**Point defects in crystals that contain silicon: substitution energy and density of states near the Fermi level**

Below are calculated substitution energy and density of states near the Fermi level for 6 point defects in crystals that contain silicon. The values come from PBEsol calculations run in CP2K 2026.2.

```
crystal     crystal structure                                                                defect  substitution energy (eV)  DOS within 0.4 eV of the Fermi level (states/eV per atom)
Ti3IrSi4                   Pm                                            Al-doped, cell of 32 atoms                       0.8                                                       0.55
Ti2PtIrSi4                 Pm                                            Mg-doped, cell of 32 atoms                       2.2                                                       0.45
NiRuSi2                P4/mmm                                            Ir-doped, cell of 32 atoms                       0.4                                                       0.37
CoNiSi4                  R-3m                                            In-doped, cell of 24 atoms                       1.6                                                       0.22
Pt2MoSi3               Pmc2_1                                            Ga-doped, cell of 24 atoms                       0.3                                                       0.20
Si3Ge2C                  P3m1  B-doped, +2.25% biaxial strain in the (0001) plane, cell of 24 atoms                      −1.4                                                       0.13
```

Mg-doped Ti2PtIrSi4 marks the upper end of the substitution energy range with 2.2 eV, and B-doped Si3Ge2C the lower end with −1.4 eV. A higher substitution energy mostly goes with a higher density of states near the Fermi level. Compare Mg-doped Ti2PtIrSi4 and Al-doped Ti3IrSi4: substitution energy 2.2 eV and 0.8 eV, density of states near the Fermi level 0.45 states/eV per atom and 0.55 states/eV per atom. Despite the higher substitution energy, Mg-doped Ti2PtIrSi4 has the lower density of states near the Fermi level.

The energies refer to neutral defects and to atoms taken from or given to the pure elements.